The following table gives calculated values for 8 crystals of three elements: the refractive index at 193 nm, extinction coefficient at 193 nm, extinction coefficient at 589 nm and refractive index at 589 nm, obtained with TPSS in VASP 6.6.1.

```
crystal                     refractive index at 193 nm  extinction coefficient at 193 nm  extinction coefficient at 589 nm  refractive index at 589 nm
Zr3HfO8 (I-42m)                                    2.7                               1.0                               0.0                        2.39
SrNbO3 (R-3c)                                      1.6                               1.0                               0.5                        0.35
CaNbO3 (R-3c)                                      1.6                               1.1                               0.3                        0.88
TiPbSe3 (cubic perovskite)                         1.1                               1.3                               2.8                        2.52
TiPbS3 (cubic perovskite)                          0.8                               1.6                               3.0                        3.06
GaInS3 (Cc)                                        2.2                               1.8                               0.1                        2.74
PbTiO3 (cubic perovskite)                          2.5                               1.9                               0.0                        3.28
Al2AsN (Cm)                                        1.9                               2.1                               0.1                        3.45
```

There is a general trend in the table. When the extinction coefficient at 589 nm is higher, the refractive index at 193 nm is in most cases lower.